What follows are the calculated gap between filled and empty levels and substitution energy of 6 point defects in crystals that contain oxygen. The method was r2SCAN, and the program was GPAW.

| crystal | crystal structure | defect | gap between filled and empty levels (eV) | substitution energy (eV) |
|---|---|---|---|---|
| GeSnO4 | P2/c | Cl-doped, cell of 24 atoms | 0.0 | 5.07 |
| NbPO5 | P4/nmm | Ta-doped, cell of 28 atoms | 3.7 | −0.44 |
| SiGeSn2O8 | Cmmm | Sb-doped, cell of 48 atoms | 0.0 | 2.01 |
| La2O3 | Ia-3 | Y-doped, cell of 40 atoms | 3.8 | −0.35 |
| YBiO4 | I4_1/amd | Pb-doped, cell of 24 atoms | 0.0 | 7.86 |
| AlAgO2 | P6_3/mmc | Cu-doped, cell of 32 atoms | 1.6 | −0.21 |

The substitution energy and the gap between filled and empty levels mostly pull in opposite directions. A higher substitution energy usually comes with a smaller gap between filled and empty levels. Y-doped La2O3 and Ta-doped NbPO5 go against this tendency. Y-doped La2O3 has the higher substitution energy, −0.35 eV against −0.44 eV. Yet its gap between filled and empty levels is larger, 3.8 eV against 3.7 eV. No defect here is charged. Atoms added or removed are exchanged with the pure elements.